The table lists 13 crystals that contain oxygen with their maximum zone-centre phonon frequency without LO shift and elastic constant C33. All values were calculated with PET-OMat-S in UPET.

| crystal | structure | max. phonon at Γ, no LO shift (cm⁻¹) | C33 (GPa) |
|---|---|---|---|
| LaScBi2O6 | R3 | 555 | 106 |
| MgCdCo2O4 | P3m1 | 573 | 170 |
| GaNiO3 | R-3 | 600 | 246 |
| Sc2FeBiO6 | R3 | 616 | 184 |
| Sr2VMnO6 | P4/mmm | 617 | 142 |
| TiRuPb2O6 | P4/mmm | 635 | 271 |
| InCo3O6 | R3 | 643 | 265 |
| Li7VO6 | R3 | 684 | 162 |
| Ba2LaVO6 | I4/m | 727 | 233 |
| Na4VO4 | I-4 | 752 | 56 |
| HfMo2SiO8 | I-4 | 774 | 382 |
| WMoPb2O8 | I-4 | 854 | 87 |
| La2NiSiO6 | P4/mmm | 856 | 322 |

The highest maximum zone-centre phonon frequency without LO shift in the table belongs to La2NiSiO6, at 856 cm⁻¹. The lowest belongs to LaScBi2O6, at 555 cm⁻¹. In this table, the maximum zone-centre phonon frequency without LO shift does not follow the elastic constant C33 in any clear way.

Calculations of this kind do not show whether all of these crystals can be made. Some of them exist only on paper.